Below are 11 crystals that contain tungsten. The volume per atom and density in the table come from WC calculations run in SIESTA. The calculations do not produce the mean atomic mass. It is taken from the formula.

```
crystal,volume per atom (Å³),mean atomic mass (u),density (g/cm³)
TiWTe8 (P422),28.721,125.25,7.242
ZrWO5 (I4mm),19.462,50.72,4.328
WMoO5 (I4mm),17.557,51.40,4.861
WMoO6 (Amm2),14.050,46.97,5.552
WMoO6 (Pmm2),14.033,46.97,5.558
WO3 (Im-3),13.873,57.96,6.938
W3MoO12 (Pmmm),13.856,52.47,6.288
WMoO6 (P2_1),13.617,46.97,5.728
WSi2 (P6_222),13.410,80.00,9.907
TaWC2 (Pmm2),10.877,97.20,14.840
CrW2MoC4 (Pmm2),9.855,70.46,11.872
```

The volume per atom ranges from 9.855 Å³ for CrW2MoC4 up to 28.721 Å³ for TiWTe8. There is a tendency for the density to be lower where the volume per atom is larger. TiWTe8 and WMoO6 (Pmm2) go against this: the volume per atom of TiWTe8 is larger (28.721 Å³ against 14.033 Å³), yet its density is higher (7.242 g/cm³ against 5.558 g/cm³). The larger volume per atom of TiWTe8 would lower its density, but its mean atomic mass is 125.25 u against 46.97 u for WMoO6 (Pmm2). Density is the ratio of the two quantities, and the mass difference outweighs the volume difference.